**Crystals of space group Cm that contain nitrogen compared by mean nearest-neighbour distance, band gap and density**

Calculations with r2SCAN in the unnamed plane-wave code gave the mean nearest-neighbour distance, band gap and density of the 7 crystals of space group Cm that contain nitrogen in this table. Only the mean atomic mass is taken from the formula. The calculations do not supply it.

| crystal | mean nearest-neighbour distance (Å) | band gap (eV) | mean atomic mass (u) | density (g/cm³) |
|---|---|---|---|---|
| Sc2AlGaN4 | 2.11 | 1.41 | 30.33 | 4.943 |
| NaLi2Sc3N3Cl3 | 2.30 | 3.88 | 26.68 | 2.963 |
| In4SbPN2 | 2.30 | 0.00 | 80.00 | 5.982 |
| Ga3SbAsPN2 | 2.11 | 0.00 | 58.10 | 5.503 |
| Zr2Hf4C3N3 | 2.27 | 0.00 | 81.21 | 11.009 |
| YAlGaN3 | 1.96 | 2.69 | 37.94 | 4.922 |
| Ga3SbN4 | 1.96 | 0.60 | 48.37 | 6.275 |

- The mean band gap is 0.20 eV among the 3 crystals that contain antimony and 1.99 eV among the rest.
- As a tendency, the mean atomic mass is lower where the band gap is larger.
- An exception: YAlGaN3 has a larger band gap than Sc2AlGaN4 (2.69 eV against 1.41 eV), and still its mean atomic mass of 37.94 u is higher than that of Sc2AlGaN4, 30.33 u.

These results say nothing about whether each crystal can be made. Some exist only on paper.